The table below lists the bulk modulus, entropy at 298 K, Young's modulus and Grüneisen parameter of 11 crystals that contain sodium. All values were calculated with PET-OMAD-S in UPET 0.3.1.

```
crystal       structure  bulk modulus (GPa)  entropy at 298 K (J/(K·mol of atoms))  Young's modulus (GPa)  Grüneisen parameter at 300 K
KNa3I4            Pm-3m               13.73                                   52.1                  18.99                          1.57
NaAg3Cl4          Pm-3m               48.16                                   45.0                  30.18                          1.72
Na4BrCl3          Pm-3m               24.28                                   38.4                  36.36                          1.71
NaAgCl2          P4/mmm               42.00                                   42.1                  36.70                          2.08
NaLi3S2           Pn-3m               36.40                                   25.2                  40.30                          1.23
BaNaP             P-62m               34.86                                   38.6                  47.37                          1.11
Cs2NaYF6          Fm-3m               35.67                                   35.9                  48.60                          1.61
NaLiS            P4/nmm               35.63                                   26.3                  61.75                          1.49
Na3ScIn2S6         C2/m               49.93                                   31.5                  74.97                          1.50
NaNbO3              R3c              110.75                                   21.4                 136.48                          1.11
NaPt2       cubic Laves              137.65                                   37.3                 188.87                          1.68
```

There is a tendency here: a higher Young's modulus usually goes along with a higher bulk modulus. The trend is not followed by BaNaP and NaAg3Cl4. The Young's modulus of BaNaP is higher (47.37 GPa, against 30.18 GPa for NaAg3Cl4), while the bulk modulus of BaNaP, at 34.86 GPa, is lower than the 48.16 GPa of NaAg3Cl4. NaLiS and NaAgCl2 are another exception: NaLiS has the higher Young's modulus (61.75 GPa against 36.70 GPa), yet its bulk modulus is lower than that of NaAgCl2 (35.63 GPa against 42.00 GPa).